We look at 7 point defects in crystals that contain phosphorus in this table. The columns hold the maximum shift of a host atom and outward shift of the neighbours. Every value was calculated with MACE 0.3.16 using MACE-MPA-0+D3(BJ).

| crystal | crystal structure | defect | max. shift of a host atom (Å) | mean outward shift of neighbours (Å) |
|---|---|---|---|---|
| LiZnP | half-Heusler | P-on-Zn antisite, cell of 24 atoms | 0.1 | 0.07 |
| GaP | zinc blende | Ga vacancy, cell of 31 atoms | 0.2 | −0.20 |
| B4PN3 | P-43m | P-on-N antisite, cell of 64 atoms | 0.2 | 0.23 |
| Al2Ga3AsP4 | Imm2 | Ga vacancy (next to 1 As and 3 P), cell of 29 atoms | 0.4 | −0.21 |
| Al3Ga2As2P3 | R3m | Al vacancy (next to 4 As), cell of 29 atoms | 0.5 | −0.34 |
| GaIn3As2P2 | Pmm2 | As vacancy (next to 4 In), cell of 31 atoms | 0.6 | −0.48 |
| GaPO4 | I-4 | P vacancy, cell of 29 atoms | 0.8 | −0.26 |

Now compare maximum shift of a host atom and outward shift of the neighbours. Crystals with a larger maximum shift of a host atom mostly have a smaller outward shift of the neighbours. This is a tendency, not a strict rule. Here is a case that breaks the rule. The P-on-N antisite in B4PN3 has a maximum shift of a host atom of 0.2 Å, the P-on-Zn antisite in LiZnP one of 0.1 Å. So the maximum shift of a host atom is larger for the P-on-N antisite in B4PN3. Its outward shift of the neighbours is 0.23 Å, though, and that is larger than 0.07 Å for the P-on-Zn antisite in LiZnP.